These are calculated values, not measured ones: band gap and mean nearest-neighbour distance for 11 crystals that contain zinc, computed with PBEsol using VASP.

```
crystal,band gap (eV),mean nearest-neighbour distance (Å)
Li2ZnO2 (P-3m1),3.045,1.962
Zn3SeS2 (R3m),1.543,2.338
Zn2CdS3 (P6_3mc),1.463,2.351
Zn2PbTe2Se (Imm2),0.732,2.634
Mg3ZnSe4 (Cmmm),0.374,2.681
Zn5PbTe5Se (P3m1),0.191,2.623
Nb3Zn (Pmm2),0.000,2.649
ZnAl7 (P4/mmm),0.000,2.821
Mn2ZnAg (P4/mmm),0.000,2.644
EuZn3 (Fm-3m),0.000,2.868
Zn4CdNiAu2 (R-3m),0.000,2.568
```

The mean nearest-neighbour distance and the band gap tend to move in opposite directions in this table. Mg3ZnSe4 and Zn4CdNiAu2 go against this: the mean nearest-neighbour distance of Mg3ZnSe4 is larger (2.681 Å against 2.568 Å), yet its band gap is larger (0.374 eV against 0.000 eV).

Band gaps calculated with PBEsol are usually smaller than measured ones.